**Volumes per atom across crystals that contain selenium**

Table entries give the volumes per atom for 11 crystals that contain selenium. These values come from PET-OMat-S+D3(BJ) calculations carried out in UPET 0.3.1. The mean atomic mass is not a calculated result. It follows directly from the chemical formula.

\begin{tabular}{lrr}
\hline
crystal & volume per atom (Å³) & mean atomic mass (u) \\
\hline
Hg5Te4Se (Cm) & 34.0 & 159.2 \\
InBi3Te3Se3 (R3m) & 30.0 & 136.1 \\
BiSbTe2Se (Pm) & 31.1 & 133.0 \\
In2SeS (P-3m1) & 27.9 & 85.2 \\
In2SeS (R3m) & 27.7 & 85.2 \\
WMoSe2S2 (Cm) & 18.8 & 83.6 \\
InAgSeS (I2\_12\_12\_1) & 25.9 & 83.4 \\
SrSe (CsCl type) & 26.8 & 83.3 \\
WMoSeS3 (Cm) & 18.2 & 75.8 \\
MoSeS (C2/m) & 18.6 & 69.0 \\
Al4TeSe2S (R3m) & 25.0 & 53.2 \\
\hline
\end{tabular}

A higher mean atomic mass usually goes together with a larger volume per atom in this table. WMoSe2S2 and SrSe run against this tendency. WMoSe2S2 has the higher mean atomic mass (83.6 u against 83.3 u), yet its volume per atom is smaller (18.8 Å³ against 26.8 Å³). WMoSeS3 and Al4TeSe2S likewise do not follow the tendency. With 75.8 u, WMoSeS3 has a higher mean atomic mass than Al4TeSe2S, which reaches 53.2 u. The volume per atom of WMoSeS3 is nonetheless smaller, at 18.2 Å³ against 25.0 Å³.